Below are 7 crystals that contain rhenium. Their birefringence and band gap come from calculations with PBEsol, run in VASP. Keep in mind that the mean atomic mass is fixed by the formula. It is not an outcome of the calculations.

```
crystal,structure,"birefringence, extraordinary less ordinary index",mean atomic mass (u),band gap (eV)
NaReO4,I4_1/amd,0.016,45.5,3.9
NaReO4,I4_1/a,0.028,45.5,3.5
NaAgRe2O8,I-4,0.040,52.6,2.2
Ba2NaReO6,Fm-3m,0.000,58.0,1.8
CsReO4,I4_1/amd,-0.005,63.9,4.2
BaNaRePbO6,F-43m,0.000,65.0,1.8
NaRePb2O6,Fm-3m,0.000,72.0,1.4
```

On the whole, a higher birefringence goes with a lower mean atomic mass in this table. A few crystals may not follow this. Not every pair fits. Compare NaRePb2O6 (birefringence 0.000, mean atomic mass 72.0 u) with CsReO4 (birefringence -0.005, mean atomic mass 63.9 u). The birefringence is higher for NaRePb2O6, and yet the mean atomic mass is higher. NaAgRe2O8 has the highest birefringence in the table, 0.040. At the other end, CsReO4 has the lowest birefringence, -0.005. Band gaps calculated with PBEsol are usually smaller than measured ones.